### Table of mean nearest-neighbour distance and density of states near the Fermi level for crystals of space group P2/m

We calculated the mean nearest-neighbour distance and density of states near the Fermi level of 10 crystals of space group P2/m with r2SCAN in VASP, and the table summarizes the results.

```
crystal    mean nearest-neighbour distance (Å)  DOS within 0.2 eV of the Fermi level (states/eV per atom)
TaNbW2                                   2.787                                                        0.7
Ti4Sb2AsP                                2.550                                                        0.6
TiAl                                     2.713                                                        0.6
TiPdTe2S2                                2.530                                                        0.4
HfTiNb2N4                                2.172                                                        0.4
Al5Ni                                    2.631                                                        0.4
Cu5Pt                                    2.519                                                        0.3
ZrPdTe2S2                                2.605                                                        0.2
HfPdTe2S2                                2.590                                                        0.2
Lu4Sb2AsP                                2.872                                                        0.1
```

In this table there is no clear relation between the mean nearest-neighbour distance and the density of states near the Fermi level. The 4 crystals that contain titanium have a mean density of states near the Fermi level of 0.5 states/eV per atom, compared with 0.3 states/eV per atom for the others.